Using VASP with rSCAN, we computed the band gaps of 7 crystals that contain yttrium, and the table reports the results. Prior to these calculations, the structures were relaxed with PBEsol. The column for the mean atomic mass is derived from the formula rather than from the calculations.

```
crystal               band gap (eV)  mean atomic mass (u)
YCl3 (P6_3/m)                 4.548                 48.81
Y8Te3SO8 (P4/mmm)             1.405                 62.70
YSc3InN5 (Cm)                 1.109                 40.86
YSc3AlN5 (I4mm)               0.449                 32.08
YNiSb (half-Heusler)          0.392                 89.79
LaYCF (R3m)                   0.000                 64.71
LaYTi2O6 (Fm-3m)              0.000                 41.95
```

For these crystals, knowing the mean atomic mass says little about the band gap.